**Crystals that contain ruthenium: density of states near the Fermi level, mean nearest-neighbour distance and density**

We take 11 crystals that contain ruthenium and compare their density of states near the Fermi level, mean nearest-neighbour distance and density, calculated with MS1 using VASP 6.6.1. The mean atomic mass column comes from the formula alone, not from the calculations.

| crystal | mean atomic mass (u) | DOS within 0.2 eV of the Fermi level (states/eV per atom) | mean nearest-neighbour distance (Å) | density (g/cm³) |
|---|---|---|---|---|
| Al2CoRu (Heusler) | 53.49 | 0.300 | 2.52 | 7.188 |
| Al2NiRu (Heusler) | 53.43 | 0.385 | 2.53 | 7.103 |
| Cu2Ru (Immm) | 76.05 | 1.030 | 2.48 | 10.383 |
| Al2RhRu (Heusler) | 64.49 | 0.256 | 2.58 | 8.128 |
| Al3Cu2Ru (P4/mmm) | 51.52 | 0.185 | 2.56 | 6.545 |
| Al3Co2Ru (P4/mmm) | 49.98 | 0.273 | 2.49 | 6.895 |
| Al3Ni2Ru (P4/mmm) | 49.90 | 0.319 | 2.51 | 6.720 |
| In2Ru (Fddd) | 110.24 | 0.121 | 2.78 | 10.094 |
| RuO2 (rutile) | 44.36 | 0.433 | 1.94 | 6.995 |
| RuMo (Pmma) | 98.51 | 1.141 | 2.67 | 11.284 |
| Al3Rh2Ru (P4/mmm) | 64.64 | 0.248 | 2.56 | 8.132 |

Looking at density, the range runs from 6.545 g/cm³ for Al3Cu2Ru up to 11.284 g/cm³ for RuMo. A higher density usually comes with a higher mean atomic mass here, with some exceptions. Compare RuO2 and Al3Cu2Ru. The density of RuO2 is higher (6.995 g/cm³ against 6.545 g/cm³), but its mean atomic mass is lower (44.36 u against 51.52 u). Compared with RuO2, Al3Cu2Ru has heavier atoms but a lower density. Each atom in Al3Cu2Ru takes up 13.1 Å³, against 10.5 Å³ in RuO2. With density equal to mean atomic mass over volume per atom, the larger volume explains the result. Split the table: the 7 crystals that contain aluminium average 7.244 g/cm³ in density, the remaining ones 9.689 g/cm³.